Net spin moment per atom and density of states near the Fermi level of crystals that contain ruthenium

We calculated the net spin moment per atom and density of states near the Fermi level of 10 crystals that contain ruthenium with LDA, using VASP, and collected the results in the table. Before these calculations, the structures had been relaxed with a different method, r2SCAN. The mean atomic mass column needs no calculation of the crystal. The formula fixes it.

<table>
<tr><th>crystal</th><th>net moment per atom (μB)</th><th>mean atomic mass (u)</th><th>DOS within 0.2 eV of the Fermi level (states/eV per atom)</th></tr>
<tr><td>Sr2ZrRuO6 (I4/m)</td><td>0.20</td><td>46</td><td>0.32</td></tr>
<tr><td>Ba2NbRuO6 (P4/mmm)</td><td>0.07</td><td>56</td><td>0.41</td></tr>
<tr><td>Ba2NbRuO6 (Fm-3m)</td><td>0.09</td><td>56</td><td>0.43</td></tr>
<tr><td>V2CoRuO6 (R3)</td><td>0.30</td><td>36</td><td>0.61</td></tr>
<tr><td>TiV2RuO6 (R3)</td><td>0.40</td><td>35</td><td>0.63</td></tr>
<tr><td>V2IrRuO6 (R3)</td><td>0.30</td><td>49</td><td>0.65</td></tr>
<tr><td>SrRuO3 (I4/mcm)</td><td>0.27</td><td>47</td><td>0.72</td></tr>
<tr><td>V2MnRuO6 (R3)</td><td>0.71</td><td>35</td><td>0.72</td></tr>
<tr><td>SrRuO3 (Imma)</td><td>0.28</td><td>47</td><td>0.73</td></tr>
<tr><td>SrRuO3 (cubic perovskite)</td><td>0.18</td><td>47</td><td>0.87</td></tr>
</table>

As a rule, the higher the mean atomic mass, the smaller the net spin moment per atom, though not without exceptions. An exception is V2IrRuO6: its mean atomic mass is higher than that of Sr2ZrRuO6 (49 u against 46 u), yet its net spin moment per atom is larger (0.30 μB against 0.20 μB). The largest net spin moment per atom in the table belongs to V2MnRuO6 (0.71 μB), the smallest to Ba2NbRuO6 (P4/mmm) (0.07 μB). Mean net spin moment per atom: 0.43 μB for the 4 crystals that contain vanadium, 0.18 μB for all others.